### Distance to the site's neighbours and change in volume per atom of point defects in crystals that contain selenium

For 17 point defects in crystals that contain selenium, the distance to the site's neighbours and change in volume per atom were calculated with CHGNet 0.3.0+D3(BJ) using the chgnet package. The results are given in the table.

| crystal | crystal structure | defect | mean distance to neighbours (Å) | change in volume (%) |
|---|---|---|---|---|
| ReSeS | P-1 | 25% Cl | 2.72 | 3.8 |
| ZrHfSeS3 | P3m1 | Te-doped, cell of 24 atoms | 2.87 | 1.7 |
| Mo2TeSe3 | P3m1 | W-doped, cell of 24 atoms | 2.54 | 0.3 |
| ZrSe2 | CdI2 type | 25% Sb | 2.96 | -1.0 |
| BaAgSeF | P4/nmm | Sr-doped, cell of 32 atoms | 2.48 | -1.5 |
| WMoSe4 | P-6m2 | As-doped, cell of 24 atoms | 2.54 | -0.2 |
| WMoTeSe3 | P3m1 | Ta-doped, cell of 24 atoms | 2.58 | 0.2 |
| Bi2Se3 | R-3m | 16.7% Cl, −1% biaxial strain in the (0001) plane | 2.85 | 1.0 |
| W2TeSe2S | P3m1 | 25% P | 2.45 | -1.5 |
| Sb2TeSe2 | R3m | 25% Bi | 2.94 | -1.6 |
| GaIn3Se4 | P3m1 | P-doped, cell of 32 atoms | 2.49 | -0.5 |
| SnSeS | C2/m | 8.33% Nb | 2.55 | -1.0 |
| GaInSeS | P3m1 | 8.33% As | 2.60 | 0.7 |
| Bi2Sb2Te3Se3 | R3m | Pb-doped, cell of 30 atoms | 3.12 | -0.5 |
| Hg3SeS2 | C2 | P-doped, cell of 24 atoms | 2.43 | 0.3 |
| Hg3AsSe4I | P6_3mc | P-doped, cell of 36 atoms | 2.43 | -0.7 |
| ZnSnSe2 | R3m | 25% Al | 2.36 | -1.0 |

In this set of crystals, the change in volume per atom does not follow the distance to the site's neighbours in any clear way. With 3.8 %, the change in volume per atom of ReSeS with 25% Cl is the largest in the set. With -1.6 %, that of Sb2TeSe2 with 25% Bi is the smallest.